# Calculated volume per atom, shear modulus, minimum optical phonon frequency and transverse speed of sound of crystals that contain gold

For this exercise, the volume per atom, shear modulus, minimum optical phonon frequency and transverse speed of sound of 11 crystals that contain gold were calculated with PET-MAD-S 1.6, using UPET 0.3.1, and collected in the table below.

```
crystal                volume per atom (Å³)  shear modulus (GPa)  min. optical phonon at Γ (cm⁻¹)  transverse speed of sound (km/s)
Zn2Au3 (R-3m)                         16.48                16.25                            28.76                               1.1
NaAuSe (P6_3/mmc)                     23.02                12.05                            27.01                               1.3
Au7Sn (Fm-3m)                         18.41                14.34                            47.08                               0.9
AgAuPd2Sn (P3m1)                      19.00                18.47                            65.66                               1.3
InCuAg2Au (R3m)                       17.55                16.44                            43.31                               1.2
InAu2Pd (P4/mmm)                      17.52                21.40                            60.39                               1.2
Cu3AuSn4 (C2)                         19.78                26.76                            48.74                               1.7
Na2CdAu4S4 (Ibam)                     22.58                 6.78                            29.24                               1.0
InAu2Sb (P-6m2)                       22.65                24.86                            57.85                               1.5
NaAuS2 (I4_1/amd)                     19.67                21.15                            76.07                               1.9
AlGaAu (half-Heusler)                 18.45                27.60                           149.60                               1.8
```

Crystals with a higher minimum optical phonon frequency mostly had a higher shear modulus as well, though the tendency was not strict. This did not hold for AgAuPd2Sn and Cu3AuSn4. Although the minimum optical phonon frequency was higher for AgAuPd2Sn (65.66 cm⁻¹) than for Cu3AuSn4 (48.74 cm⁻¹), the shear modulus of AgAuPd2Sn (18.47 GPa) was lower than that of Cu3AuSn4 (26.76 GPa). Likewise, NaAuS2 did not follow the pattern. Its minimum optical phonon frequency was 76.07 cm⁻¹, higher than the 57.85 cm⁻¹ of InAu2Sb, while its shear modulus was 21.15 GPa and thus lower than the 24.86 GPa found for InAu2Sb. Reading down the column, we found the highest minimum optical phonon frequency for AlGaAu (149.60 cm⁻¹) and the lowest minimum optical phonon frequency for NaAuSe (27.01 cm⁻¹).